Minimum direct gaps, computed for crystals that contain sulfur

Below you'll find the minimum direct gaps of 8 crystals that contain sulfur. Everything was calculated in Quantum ESPRESSO at the rVV10 level. The geometries come from an earlier relaxation with rev-vdW-DF2. The mean atomic mass follows directly from the chemical formula, so no calculation was needed for it.

```
crystal	structure	minimum direct gap (eV)	mean atomic mass (u)
W2SeS3	P2/m	1.36	90.5
Ge3SnS4	Pm	1.21	58.1
ZnSnSeS	R3m	0.87	73.8
Sn3Se5S	P3m1	0.72	87.0
Mo4Te7S	Pm	0.69	109.1
W4Te7S	Pm	0.69	138.4
Ge2BiSbS5	P3m1	0.51	70.7
Ge8Te3Se4S	Pm	0.46	82.0
```

Of all the crystals listed, W2SeS3 comes out with the largest minimum direct gap, 1.36 eV, while Ge8Te3Se4S has the smallest, 0.46 eV. If you try to line up mean atomic mass against minimum direct gap here, no pattern really shows up. Of the crystals listed, 3 contain tellurium. Their minimum direct gap averages 0.61 eV, against 0.93 eV for the remaining ones.